Values of formation energy and heat capacity at 300 K in crystals of space group Pm-3m

This entry gives the calculated formation energy and heat capacity at 300 K for 12 crystals of space group Pm-3m, obtained with PBEsol in VASP.

| crystal | formation energy (eV/atom) | isobaric heat capacity at 300 K (J/(K·mol of atoms)) |
|---|---|---|
| TiTa3C4 | −0.78 | 18 |
| Sc3TiN4 | −2.05 | 19 |
| Ti3InN4 | −1.17 | 20 |
| ScIn3N4 | −0.37 | 21 |
| Mg8Si3Ge | −0.19 | 23 |
| Mg8GePb3 | −0.13 | 24 |
| La4TeS3 | −1.97 | 25 |
| La4BiSb3 | −1.20 | 25 |
| La3YSe4 | −1.96 | 25 |
| LaPb3S4 | −0.92 | 25 |
| CaPb3Te4 | −0.68 | 25 |
| CsRb3I4 | −1.65 | 26 |

- Knowing the formation energy of a crystal here says little about its heat capacity at 300 K.
- The heat capacity at 300 K ranges from 18 J/(K·mol of atoms) for TiTa3C4 to 26 J/(K·mol of atoms) for CsRb3I4.
- The 3 crystals that contain titanium have a mean heat capacity at 300 K of 19 J/(K·mol of atoms), the others a mean of 24 J/(K·mol of atoms).